Here we look at 16 crystals that contain aluminium. Their effective hole mass, effective electron mass and band gap, given in the table, come from calculations with LDA carried out in CP2K. Before these calculations, the structures were relaxed with PBEsol, a different method. We should add that calculations like these do not establish that all of the crystals can be made. Some of them exist only on paper.

\begin{tabular}{lrrr}
\hline
crystal & hole mass (mₑ) & electron mass (mₑ) & band gap (eV) \\
\hline
AlPO4 (I-4) & 3.7 & 0.602 & 5.67 \\
Al2Ga2SiO8 (C2/m) & 3.3 & 0.381 & 3.24 \\
LaSc2AlO6 (R3) & 2.0 & 1.069 & 4.09 \\
YAl3Ga2N6 (P3m1) & 0.9 & 0.261 & 2.17 \\
Ti2AlNi2Sb (R3m) & 0.8 & 0.885 & 0.51 \\
Al5Ga2N7 (R3m) & 0.8 & 0.394 & 2.90 \\
Al3Ga2BN6 (Cm) & 0.7 & 0.336 & 3.17 \\
Y3Al2InN6 (Cm) & 0.7 & 0.264 & 1.41 \\
Sc2Al2InN5 (C2/m) & 0.6 & 0.553 & 1.67 \\
YScAl3N5 (Cm) & 0.6 & 0.417 & 1.30 \\
Sc3AlGaN5 (Cm) & 0.5 & 0.366 & 0.70 \\
Al5In2SbAsP5 (Cm) & 0.4 & 0.338 & 0.84 \\
Al3SbAsP (Pmm2) & 0.3 & 0.232 & 0.69 \\
Al4GaAs5 (R3m) & 0.2 & 0.088 & 1.15 \\
AlGa5As3P3 (Cm) & 0.2 & 0.086 & 0.88 \\
Al5In2Sb6As (Cm) & 0.1 & 0.063 & 0.56 \\
\hline
\end{tabular}

The effective electron mass ranges from 0.063 mₑ for Al5In2Sb6As up to 1.069 mₑ for LaSc2AlO6. The effective electron mass and the effective hole mass tend to rise together: where the effective electron mass is larger, the effective hole mass is usually larger too.

One exception is Sc2Al2InN5 compared with YAl3Ga2N6. Its effective electron mass of 0.553 mₑ exceeds the 0.261 mₑ of YAl3Ga2N6, while its effective hole mass of 0.6 mₑ is smaller than the 0.9 mₑ of YAl3Ga2N6. Among the crystals, 3 contain oxygen. Their mean effective electron mass is 0.684 mₑ, against 0.329 mₑ for the others.